## Crystals of three elements compared by band gap and effective hole mass

Below are the band gap and effective hole mass of 17 crystals of three elements. The values are results of r2SCAN calculations carried out with VASP 6.6.1.

\begin{tabular}{lrr}
\hline
crystal & band gap (eV) & hole mass (mₑ) \\
\hline
ZrHfO4 (P2\_12\_12) & 4.93 & 2.57 \\
ZrHfO4 (P-42\_1m) & 4.31 & 1.94 \\
ZrNiO3 (R-3) & 2.60 & 1.80 \\
ZrSn3O8 (Immm) & 2.48 & 1.61 \\
HfSnS4 (C2/c) & 1.21 & 1.51 \\
CsPt2Se3 (R-3m) & 1.24 & 1.29 \\
MgZn2O3 (P6\_3mc) & 1.87 & 1.06 \\
Mg6ZnO7 (I4/mmm) & 3.60 & 0.84 \\
Ga2CdS4 (Ama2) & 1.42 & 0.61 \\
ZnCd2S3 (I-4m2) & 1.76 & 0.37 \\
AlB5O (C2/m) & 0.89 & 0.36 \\
RbLi2Sb (Heusler) & 1.62 & 0.27 \\
AlGa3P4 (Pmm2) & 1.89 & 0.26 \\
Cd4HgSe5 (I-4m2) & 0.62 & 0.17 \\
Ga7As6P (R3) & 1.14 & 0.14 \\
AlIn2As3 (I-4m2) & 0.79 & 0.13 \\
Ga5In2As7 (Cm) & 0.51 & 0.09 \\
\hline
\end{tabular}

The effective hole mass is largest for ZrHfO4 (P2_12_12) (2.57 mₑ) and smallest for Ga5In2As7 (0.09 mₑ). For most crystals in the table, a larger effective hole mass corresponds to a larger band gap. HfSnS4 has a larger effective hole mass than AlGa3P4 (1.51 mₑ against 0.26 mₑ), but its band gap is smaller (1.21 eV against 1.89 eV).